### Band gaps of crystals that contain gallium: calculated values

I calculated the band gaps of 6 crystals that contain gallium with revTPSS, using VASP, and the values are collected below. The calculations start from structures previously relaxed with r2SCAN. The mean atomic mass requires no calculation beyond the formula itself.

| crystal | structure | band gap (eV) | mean atomic mass (u) |
|---|---|---|---|
| Al3Ga2InAs6 | Pm | 1.067 | 65 |
| Al3Ga2InP6 | Pm | 1.435 | 43 |
| Ga4Sb2PN | R3m | 0.000 | 71 |
| Al3Ga2InN6 | Pm | 1.762 | 35 |
| AlGaIn4Sb6 | Pm | 0.000 | 107 |
| Al3Ga2InSb6 | Pm | 0.637 | 89 |

Crystals with a larger band gap mostly have a lower mean atomic mass. Al3Ga2InSb6 and Ga4Sb2PN go against this. Al3Ga2InSb6 has the larger band gap of the two (0.637 eV against 0.000 eV), but its mean atomic mass of 89 u is higher than the 71 u of Ga4Sb2PN.